Substitution energy, change in volume per atom and distance to the site's neighbours for a set of point defects in crystals that contain silicon

This table gives calculated substitution energy, change in volume per atom and distance to the site's neighbours for 17 point defects in crystals that contain silicon. The method is PBEsol, and the calculations were done in the unnamed plane-wave code.

```
crystal	crystal structure	defect	substitution energy (eV)	change in volume (%)	mean distance to neighbours (Å)
TiSiC2	R3m	Sc-doped, −1% biaxial strain in the (0001) plane, cell of 64 atoms	1.62	0.420	2.14
FeCo2Si	Heusler	Rh-doped, cell of 32 atoms	0.10	1.255	2.48
Si5Ge7	C2	Bi-doped, cell of 36 atoms	1.38	1.890	2.70
Mg2Si	antifluorite	Ag-doped, cell of 48 atoms	0.55	-0.535	2.75
SiC	P3m1	Li-doped, cell of 70 atoms	5.78	0.636	2.08
Si3Sn	Cm	B-doped, cell of 24 atoms	0.06	-3.580	2.20
SrSiO3	cubic perovskite	Ge-doped, cell of 40 atoms	2.92	1.571	1.89
Co3NiSi4	R3	Cu-doped, cell of 32 atoms	1.48	0.621	2.54
SiO2	P4_2/mnm	As-doped, cell of 24 atoms	6.78	4.609	1.93
Ni3IrSi4	Pm	Ga-doped, cell of 32 atoms	0.45	0.539	2.50
Si3Ge3N8	Cc	Se-doped, cell of 28 atoms	5.73	6.916	2.26
PdPt3Si4	Pm	Fe-doped, cell of 32 atoms	0.06	-1.531	2.56
CoNi3Si4	Pm	Mn-doped, +2% biaxial strain in the (100) plane, cell of 32 atoms	0.68	0.233	2.48
TaWSi4	Cmmm	V-doped, cell of 36 atoms	-0.05	-1.030	2.59
WSi2	I4/mmm	Zn-doped, cell of 27 atoms	3.75	1.009	2.65
Nb5Si3	P6_3/mcm	Sb-doped, cell of 32 atoms	1.46	1.656	2.87
Mg2Si2AsP3	C2	Sb-doped, cell of 64 atoms	0.78	0.731	2.64
```

Crystals with a larger change in volume per atom tend to have a higher substitution energy as well. Not every crystal fits. Rh-doped FeCo2Si has the larger change in volume per atom (1.255 %, against 0.420 % for Sc-doped TiSiC2) but the lower substitution energy (0.10 eV, against 1.62 eV). The tendency also fails for Bi-doped Si5Ge7 and Li-doped SiC. With 1.890 % against 0.636 %, Bi-doped Si5Ge7 has the larger change in volume per atom, but its substitution energy is lower: 1.38 eV compared with 5.78 eV for Li-doped SiC. These energies are for neutral defects. The pure elements serve as the source and sink of atoms.